Table of density and maximum zone-centre phonon frequency without LO shift for crystals that contain silicon

This table covers 13 crystals that contain silicon. For each of them it gives the density and maximum zone-centre phonon frequency without LO shift. The values come from MACE-MPA-0 calculations run in MACE.

```
crystal,structure,density (g/cm³),"max. phonon at Γ, no LO shift (cm⁻¹)"
Sc2SiGeO7,Cm,3.700,1013.10
LaTaSi2O8,I-4m2,5.763,1000.95
Mg2MoSiO7,Cm,3.453,931.18
Ca2SiO4,I4/mmm,3.741,688.40
Si3Ge3P8,Pm,3.022,483.06
SiGe,P2_1/m,3.848,410.73
HfTiNb2Si8,Amm2,5.828,405.27
Mo10Si3Ge3,Fmm2,8.976,386.96
Ti4Ni4Si3Ge,Pm,5.987,375.34
CoNiRu2Si8,R3m,5.321,358.74
Au4SiPbSb4,Amm2,9.453,357.84
PdPt5SiGe2,Pm,15.014,349.76
TiTaSi,half-Heusler,7.751,310.33
```

PdPt5SiGe2 has the highest density of the table, 15.014 g/cm³. Si3Ge3P8 has the lowest, 3.022 g/cm³. The table shows a tendency. A higher density usually comes with a lower maximum zone-centre phonon frequency without LO shift. LaTaSi2O8 does not fit this pattern when set beside Si3Ge3P8. Its density is higher, 5.763 g/cm³ against 3.022 g/cm³. Its maximum zone-centre phonon frequency without LO shift is higher, 1000.95 cm⁻¹ against 483.06 cm⁻¹. LaTaSi2O8 and HfTiNb2Si8 are close in density, with 5.763 g/cm³ and 5.828 g/cm³. They are far apart in maximum zone-centre phonon frequency without LO shift, with 1000.95 cm⁻¹ and 405.27 cm⁻¹.